**Arsenic-doped crystals: substitution energy and density of states near the Fermi level**

PBEsol calculations in CP2K supplied the substitution energy and density of states near the Fermi level of the 9 arsenic-doped crystals in the following table.

| crystal | crystal structure | defect | substitution energy (eV) | DOS within 0.4 eV of the Fermi level (states/eV per atom) |
|---|---|---|---|---|
| Si2GeC | R3m | As-doped, cell of 32 atoms | -0.382 | 0.15 |
| NiPdSi | Amm2 | As-doped, cell of 27 atoms | 1.232 | 0.23 |
| WSiGe | I4mm | As-doped, cell of 27 atoms | 0.249 | 0.21 |
| LaSn3 | Cu3Au type | As-doped, cell of 32 atoms | -0.009 | 0.54 |
| Hf2Ge | I4/mcm | As-doped, cell of 24 atoms | -0.567 | 0.39 |
| Si2Ge3Sn | P3m1 | As-doped, cell of 24 atoms | 0.478 | 0.16 |
| Si5C | P-6m2 | As-doped, cell of 36 atoms | 0.369 | 0.18 |
| NiPtSi | P-62m | As-doped, cell of 27 atoms | 1.293 | 0.24 |
| Si5Sn3 | P1 | As-doped, cell of 32 atoms | 0.244 | 0.21 |

No clear relation between the substitution energy and the density of states near the Fermi level appears in this table. The highest substitution energy belongs to As-doped NiPtSi (1.293 eV) and the lowest to As-doped Hf2Ge (-0.567 eV). A mean substitution energy of -0.055 eV is found for the 4 crystals that contain germanium, and of 0.626 eV for the rest.